**Calculated effective electron mass, band gap and formation energy for a set of crystals of space group Cm**

The table below collects the effective electron mass, band gap and formation energy of 11 crystals of space group Cm, all of which were calculated at the PBE level with Quantum ESPRESSO 7.5.

| crystal | electron mass (mₑ) | band gap (eV) | formation energy (eV/atom) |
|---|---|---|---|
| AlB5P6 | 0.3 | 0.99 | -0.315 |
| MnHgS2 | 0.1 | 0.47 | -0.369 |
| ZnCd3Te2Se2 | 0.1 | 0.40 | -0.537 |
| GaInS3 | 0.2 | 0.94 | -0.592 |
| ScAl4GaIn2N8 | 0.2 | 1.90 | -0.842 |
| CdSnO3 | 0.1 | 0.36 | -1.359 |
| Ga2Cd3SnO8 | 0.1 | 0.42 | -1.403 |
| Rb6AlTlO6 | 0.5 | 1.37 | -1.454 |
| Rb6AlGaO6 | 0.4 | 2.46 | -1.710 |
| Zn4B3SbO10 | 0.9 | 2.35 | -1.748 |
| Mg2TiSiO6 | 2.6 | 2.11 | -2.710 |

The data suggest that the effective electron mass is generally larger in crystals whose band gap is larger. One departure from the trend concerns Rb6AlGaO6 and Mg2TiSiO6. Although the band gap of Rb6AlGaO6 is larger, at 2.46 eV compared with 2.11 eV, its effective electron mass is smaller, 0.4 mₑ against 2.6 mₑ.